### Overview of the calculated volume per atom, density and formation energy of crystals of space group C2/m

Listed below are the volume per atom, density and formation energy of 11 crystals of space group C2/m, as calculated with PBE in VASP. Unlike the other quantities, the mean atomic mass was not calculated but derived from the formula. As is common for PBE, the calculated volumes are expected to be slightly too large and the densities slightly too small.

```
crystal    volume per atom (Å³)  mean atomic mass (u)  density (g/cm³)  formation energy (eV/atom)
TiV2CrO8                 12.155                 27.48            3.754                       -2.41
NaLiCo2O4                 8.989                 26.47            4.891                       -1.40
Al5Ni3Cu2                13.373                 43.81            5.440                       -0.46
HfTiVN3                  10.158                 53.22            8.700                       -1.47
SrRuO3                   13.142                 47.34            5.981                       -1.79
Y2Al2SiGe                20.090                 55.42            4.580                       -0.66
TiNb3Se8                 22.446                 79.86            5.908                       -0.74
LiNbO3                   12.575                 29.57            3.905                       -2.58
Ba4TaGaO8                16.318                 66.28            6.745                       -2.68
Sr2LaTaN4                15.949                 68.89            7.173                       -1.03
Nb3AlCo8                 12.297                 64.76            8.745                       -0.25
```

Values of the volume per atom range from 8.989 Å³ for NaLiCo2O4 to 22.446 Å³ for TiNb3Se8. A broad positive relation between mean atomic mass and volume per atom is seen: the crystals with a higher mean atomic mass mostly show a larger volume per atom. Counter to the trend, HfTiVN3 shows a volume per atom of 10.158 Å³, which is smaller than the 12.575 Å³ found for LiNbO3, even though HfTiVN3 has the higher mean atomic mass (53.22 u against 29.57 u).